**Films with (0001) faces, with work function, mean nearest-neighbour distance and surface energy**

We calculated the work function, mean nearest-neighbour distance and surface energy of 15 films with (0001) faces with PBE, using GPAW 26.7.0. The table collects the results.

| crystal | crystal structure | film | work function (eV) | mean nearest-neighbour distance (Å) | surface energy (J/m²) |
|---|---|---|---|---|---|
| Ag(0001) | P6_3/mmc | 4.8 Å | 4.6 | 2.9123 | 0.739 |
| Li5Sn2(0001) | R-3m | 6.6 Å | 2.8 | 2.7194 | 0.669 |
| TaSiGe(0001) | P3_212 | 8.9 Å | 4.3 | 2.6031 | 2.000 |
| Li3Ga2(0001) | R-3m | 13.8 Å | 4.2 | 2.6480 | 1.655 |
| NbGe2(0001) | P6_222 | 4.5 Å | 4.3 | 2.6414 | 1.584 |
| TaSi2(0001) | P6_422 | 4.4 Å | 4.3 | 2.5828 | 2.142 |
| NbSi2(0001) | P6_422 | 6.6 Å | 4.1 | 2.5907 | 2.257 |
| Fe3Ni2(0001) | R-3m | 8.2 Å | 3.8 | 2.3581 | 2.231 |
| Ru(0001) | hcp | 12.7 Å | 5.0 | 2.6116 | 2.577 |
| MoSi2(0001) | P6_222 | 6.6 Å | 4.2 | 2.5263 | 2.030 |
| Cu(0001) | hcp | 14.9 Å | 4.8 | 2.5655 | 1.240 |
| Cd(0001) | hcp | 10.6 Å | 3.8 | 3.0200 | 0.204 |
| LiAg2(0001) | P-3m1 | 6.9 Å | 4.2 | 2.7369 | 0.569 |
| Al(0001) | P6_3/mmc | 7.1 Å | 3.8 | 2.8423 | 0.786 |
| Co2Ru(0001) | CdI2 type | 18.7 Å | 5.0 | 2.5107 | 2.316 |

Crystals with a larger mean nearest-neighbour distance mostly have a lower surface energy. Compare Ru(0001) and MoSi2(0001). The mean nearest-neighbour distance of Ru(0001) is larger, 2.6116 Å against 2.5263 Å, but its surface energy is higher: 2.577 J/m² against 2.030 J/m². NbSi2(0001) and Cu(0001) have nearly the same mean nearest-neighbour distance, 2.5907 Å and 2.5655 Å, but clearly different surface energies: 2.257 J/m² against 1.240 J/m².